Calculated density, mean nearest-neighbour distance, lattice parameter c and density of states near the Fermi level are tabulated for 6 crystals of space group I4mm that contain arsenic. Calculations were done with LDA in SIESTA. These calculations do not establish that every crystal listed can be made. Some of them exist only on paper.

```
crystal   density (g/cm³)  mean nearest-neighbour distance (Å)  c (Å)  DOS within 0.2 eV of the Fermi level (states/eV per atom)
KCo2SbAs            5.995                                2.501  13.91                                                      0.443
BaCu2AsP            6.624                                2.533  11.21                                                      0.445
BaNi2AsP            6.705                                2.448  11.54                                                      0.729
BaCo2AsP            6.888                                2.407  12.46                                                      0.905
BaAg2AsP            7.266                                2.688  10.71                                                      0.359
BaAu2AsP           10.051                                2.632  10.20                                                      0.242
```

KCo2SbAs has the largest lattice parameter c in the table, at 13.91 Å. BaAu2AsP has the smallest, at 10.20 Å. A tendency is seen: as the density rises, the lattice parameter c mostly falls. Against this trend, the lattice parameter c of BaCo2AsP (12.46 Å) is larger than that of BaCu2AsP (11.21 Å), even though the density of BaCo2AsP (6.888 g/cm³) is higher than that of BaCu2AsP (6.624 g/cm³).